Using the unnamed code with HISS, we calculated the ionisation energy, minimum direct gap and electron affinity of 6 films that contain oxygen, and the results are collected in the table. Relaxation of the structures had been done with r2SCAN ahead of these runs.

```
crystal           crystal structure    film  ionisation energy (eV)  minimum direct gap (eV)  electron affinity (eV)
SiO2(101)                  P4_12_12   4.1 Å                   10.31                      8.4                    1.91
V2O5(100)                      Pmmn   7.1 Å                    9.51                      4.3                    5.33
BiVO4(101)                   I4_1/a   9.3 Å                    7.43                      4.4                    3.00
AuO(110)                     P2_1/c  14.0 Å                    7.07                      1.2                    6.38
Cu2O(311)                     Pn-3m   6.4 Å                    5.84                      2.4                    3.46
BaSrCa2Sb2O(100)               I4mm   4.8 Å                    2.68                      1.2                    1.49
```

As a rule, though not always, the entries with a larger minimum direct gap also show a higher ionisation energy. BiVO4(101) and V2O5(100) run against this tendency: BiVO4(101) has the larger minimum direct gap of the two (4.4 eV against 4.3 eV), yet its ionisation energy is lower (7.43 eV against 9.51 eV).